Table of densities of states near the Fermi level for crystals that contain carbon

I ran PW91 calculations in GPAW for 10 crystals that contain carbon, and the table gives their densities of states near the Fermi level. The geometries come from a prior relaxation carried out with PBE. The mean atomic mass in the table is not a result of the calculations. It follows from the formula of each crystal.

```
crystal    structure  DOS within 0.2 eV of the Fermi level (states/eV per atom)  mean atomic mass (u)
Si2Ge3C3        Amm2                                                       0.27                 38.76
ZrTiC2          Pmmn                                                       0.15                 40.78
TiNbAlC        P-3m1                                                       0.32                 44.94
MnMoCS         P-6m2                                                       0.84                 48.74
ZrSi2Ge2C       P3m1                                                       0.47                 50.78
HfSi2Ge2C       P3m1                                                       0.41                 65.32
Zr2Nb4C3       P-3m1                                                       0.63                 65.57
LuGa2Ni2C     I4/mmm                                                       0.46                 73.97
Cu3HgC         Pm-3m                                                       0.29                 80.65
Ta3CN2          Amm2                                                       0.22                 97.15
```

The density of states near the Fermi level is highest for MnMoCS (0.84 states/eV per atom) and lowest for ZrTiC2 (0.15 states/eV per atom). Across the table, the density of states near the Fermi level and the mean atomic mass vary without a clear pattern between them.